**Calculated Debye temperature and formation energy for crystals of space group I-4**

Below are the Debye temperature and formation energy of 11 crystals of space group I-4. All values were calculated with PBEsol using VASP.

```
crystal     elastic Debye temperature (K)  formation energy (eV/atom)
NaGa2AgTe4                         127.52                     −0.3516
Mg5Te4Se                           191.99                     −0.8948
RbKTc2O8                           216.85                     −1.8081
Ga2CdSe4                           220.27                     −0.5868
Ba2WMoO8                           274.40                     −2.6694
Zn2GeSnAs4                         292.94                     −0.1321
SrMo2PbO8                          308.53                     −2.2649
Be2SiSnAs4                         387.02                     −0.1686
Al5As4P                            403.11                     −0.4614
GeCO4                              475.36                     −1.3968
HfSi4C5                            669.48                     −0.1398
```

None of the other crystals reaches the Debye temperature of HfSi4C5, which is 669.48 K, and none goes below that of NaGa2AgTe4, which is 127.52 K. As far as this table goes, the formation energy and the Debye temperature look unrelated.